## Crystals of space group P-3m1: transverse speed of sound, elastic constant C33 and volume per atom

For 10 crystals of space group P-3m1, transverse speed of sound, elastic constant C33 and volume per atom were calculated with SevenNet-l3i5+D3(BJ) using SevenNet. The results are given below.

| crystal | transverse speed of sound (km/s) | C33 (GPa) | volume per atom (Å³) |
|---|---|---|---|
| CaMg2N2 | 5.0 | 200.0 | 12.9 |
| YScAl2O6 | 4.5 | 281.8 | 11.1 |
| AlGa2InO6 | 3.4 | 301.2 | 10.8 |
| AlGaCu2O4 | 3.4 | 542.2 | 10.5 |
| CaMg2As2 | 3.0 | 84.5 | 22.7 |
| ScGaCu2O4 | 3.0 | 460.7 | 11.9 |
| AlInCu2O4 | 2.9 | 471.8 | 11.9 |
| Mg3As2 | 2.6 | 78.0 | 20.5 |
| CeCuGeH | 2.4 | 118.8 | 15.4 |
| Na3LiS4 | 2.3 | 50.9 | 19.4 |

The highest elastic constant C33 in the table belongs to AlGaCu2O4 (542.2 GPa), the lowest to Na3LiS4 (50.9 GPa). In general, where the volume per atom is larger, the elastic constant C33 is lower. The tendency does not hold for CaMg2As2 compared with Na3LiS4. Although the volume per atom of CaMg2As2 is larger (22.7 Å³ against 19.4 Å³), its elastic constant C33, 84.5 GPa, is higher than the 50.9 GPa of Na3LiS4. Another exception occurs for AlInCu2O4 relative to AlGa2InO6. Volume per atom: 11.9 Å³ for AlInCu2O4, 10.8 Å³ for AlGa2InO6, so the volume per atom of AlInCu2O4 is larger. Elastic constant C33: 471.8 GPa for AlInCu2O4, 301.2 GPa for AlGa2InO6, so the elastic constant C33 of AlInCu2O4 is higher. Averaged over the 5 crystals that contain oxygen, the elastic constant C33 is 411.5 GPa. Averaged over the rest, it is 106.4 GPa.